# Crystals of space group P3m1: band gaps

PySCF was used with HSE06 to calculate band gaps. The calculations cover 12 crystals of space group P3m1. The table below gives the results. The crystal structures were relaxed beforehand with PBEsol. The mean atomic mass is not a calculated result. It follows directly from the chemical formula.

| crystal | mean atomic mass (u) | band gap (eV) |
|---|---|---|
| HfSiC2 | 57.6 | 1.870 |
| In4Sb2AsP | 101.1 | 0.000 |
| CdHgTeSe | 129.9 | 0.232 |
| Zn2HgTe2Se | 110.9 | 0.178 |
| Al3As2P | 43.6 | 2.147 |
| Ge3TeSeS | 76.1 | 0.650 |
| Al4Sb2AsP | 57.2 | 0.921 |
| Ga4Sb2AsP | 78.5 | 0.000 |
| AlIn2As2P | 72.9 | 1.174 |
| CdZnS2 | 60.5 | 2.280 |
| AlGaSbP | 62.4 | 0.000 |
| Hg2TeSe | 151.9 | 0.000 |

Averaged over the 3 crystals that contain mercury, the band gap is 0.137 eV. Averaged over the others, it is 1.005 eV. The band gap and the mean atomic mass mostly move in opposite directions. Where the band gap is larger, the mean atomic mass is usually lower. CdHgTeSe and AlGaSbP are an example of an exception. Although the band gap of CdHgTeSe is larger, at 0.232 eV against 0.000 eV, its mean atomic mass is higher, at 129.9 u against 62.4 u. The comparison of Zn2HgTe2Se with Ga4Sb2AsP gives another exception. Zn2HgTe2Se reaches the larger band gap of the two, with 0.178 eV for Zn2HgTe2Se and 0.000 eV for Ga4Sb2AsP. For mean atomic mass, the value of Zn2HgTe2Se is higher, with 110.9 u for Zn2HgTe2Se and 78.5 u for Ga4Sb2AsP.